# Computed effective hole mass and effective electron mass across crystals that contain aluminium

Calculations with MS2 in GPAW 26.7.0 provided the effective hole mass and effective electron mass of 9 crystals that contain aluminium, which are summarized in the table below. Before these calculations, all structures were relaxed with PBE. Unlike the other columns, the mean atomic mass is taken from the formula and not from the calculations.

| crystal | structure | hole mass (mₑ) | electron mass (mₑ) | mean atomic mass (u) |
|---|---|---|---|---|
| GaAlAs2 | P3m1 | 0.2 | 0.09 | 62 |
| AlGaAg2Te4 | I-4 | 0.2 | 0.09 | 103 |
| Al2SbAs | R3m | 0.2 | 0.13 | 63 |
| YAlN2 | R3m | 2.5 | 0.24 | 36 |
| AlN | wurtzite | 0.6 | 0.29 | 20 |
| Al4As3P | Amm2 | 0.3 | 0.31 | 45 |
| Al3As2P | P3m1 | 0.3 | 0.33 | 44 |
| AlB2SbP2 | P3m1 | 0.3 | 0.36 | 39 |
| LiAlSiGeO6 | C2 | 2.2 | 0.46 | 23 |

The mean effective electron mass is 0.22 mₑ for the crystals outside the group of 3 that contain phosphorus, and 0.33 mₑ within that group. The mean atomic mass and the effective electron mass tend to move in opposite directions: a higher mean atomic mass usually comes with a smaller effective electron mass. Against this trend, AlB2SbP2 has a higher mean atomic mass than AlN (39 u versus 20 u), and still the effective electron mass of AlB2SbP2 is larger: 0.36 mₑ against 0.29 mₑ.